For 12 crystals that contain tungsten, I ran MACE-MPA-0 calculations in MACE 0.3.16 and collected the formation energy, elastic constant C44 and elastic constant C13 in the table below.

<table>
<tr><th>crystal</th><th>structure</th><th>formation energy (eV/atom)</th><th>C44 (GPa)</th><th>C13 (GPa)</th></tr>
<tr><td>ZrNb2WN4</td><td>P3m1</td><td>-0.99</td><td>133.9</td><td>220.09</td></tr>
<tr><td>Ti4WMo3C4N4</td><td>P3m1</td><td>-0.62</td><td>26.3</td><td>198.23</td></tr>
<tr><td>HfWS8</td><td>P422</td><td>-0.52</td><td>29.5</td><td>-0.57</td></tr>
<tr><td>HfW3Mo2N6</td><td>P-3m1</td><td>-0.43</td><td>183.3</td><td>228.79</td></tr>
<tr><td>HfWC2</td><td>P4/mmm</td><td>-0.42</td><td>163.7</td><td>164.59</td></tr>
<tr><td>CrWMo2N4</td><td>P3m1</td><td>-0.39</td><td>184.1</td><td>271.56</td></tr>
<tr><td>Co3WSi3Ge</td><td>R3</td><td>-0.33</td><td>92.2</td><td>141.76</td></tr>
<tr><td>WMoSi2Ge2</td><td>P4mm</td><td>-0.22</td><td>135.1</td><td>94.75</td></tr>
<tr><td>TiNbCo9W</td><td>P4mm</td><td>-0.17</td><td>145.1</td><td>163.20</td></tr>
<tr><td>Ta3Al5W2</td><td>P4/mmm</td><td>-0.10</td><td>85.4</td><td>148.72</td></tr>
<tr><td>CoRu2W</td><td>P4/mmm</td><td>-0.02</td><td>190.5</td><td>250.27</td></tr>
<tr><td>Fe3Co3PtW</td><td>P-4m2</td><td>-0.01</td><td>121.5</td><td>154.03</td></tr>
</table>

There is a tendency for the elastic constant C13 to be higher where the elastic constant C44 is higher. Compare WMoSi2Ge2 with Ti4WMo3C4N4: at 135.1 GPa against 26.3 GPa, the elastic constant C44 of WMoSi2Ge2 is higher, while its elastic constant C13 of 94.75 GPa is lower than the 198.23 GPa of Ti4WMo3C4N4. The elastic constant C13 ranges from -0.57 GPa for HfWS8 up to 271.56 GPa for CrWMo2N4. Of these crystals, 4 contain nitrogen. Their mean elastic constant C13 is 229.67 GPa, while the others have a mean of 139.59 GPa.